## Crystals of space group Amm2 that contain germanium: lattice parameter c, formation energy and volume per atom

Calculations with AM05 in VASP gave the lattice parameter c, formation energy and volume per atom of 6 crystals of space group Amm2 that contain germanium. The table shows the results. The mean atomic mass is set by the formula of each crystal. The calculations do not affect it.

\begin{tabular}{lrrrr}
\hline
crystal & c (Å) & formation energy (eV/atom) & mean atomic mass (u) & volume per atom (Å³) \\
\hline
V2Si3Ge & 7.855 & -0.48 & 43.13 & 12.896 \\
Mo2Si3Ge & 7.904 & -0.54 & 58.13 & 13.577 \\
W2Si3Ge & 7.894 & -0.37 & 87.43 & 13.635 \\
Nb2Mo2Si5Ge3 & 8.113 & -0.49 & 61.34 & 14.323 \\
Ta2Si3Ge & 8.223 & -0.47 & 86.46 & 14.692 \\
ZnCdCu4Ge2Se8 & 11.111 & -0.33 & 75.56 & 22.293 \\
\hline
\end{tabular}

The lattice parameter c is largest for ZnCdCu4Ge2Se8, at 11.111 Å. It is smallest for V2Si3Ge, at 7.855 Å. There is a trend between the volume per atom and the lattice parameter c. Crystals with a larger volume per atom mostly show a larger lattice parameter c. W2Si3Ge and Mo2Si3Ge break the pattern. The volume per atom is 13.635 Å³ for W2Si3Ge and 13.577 Å³ for Mo2Si3Ge. The lattice parameter c is 7.894 Å for W2Si3Ge and 7.904 Å for Mo2Si3Ge, so that of W2Si3Ge is smaller.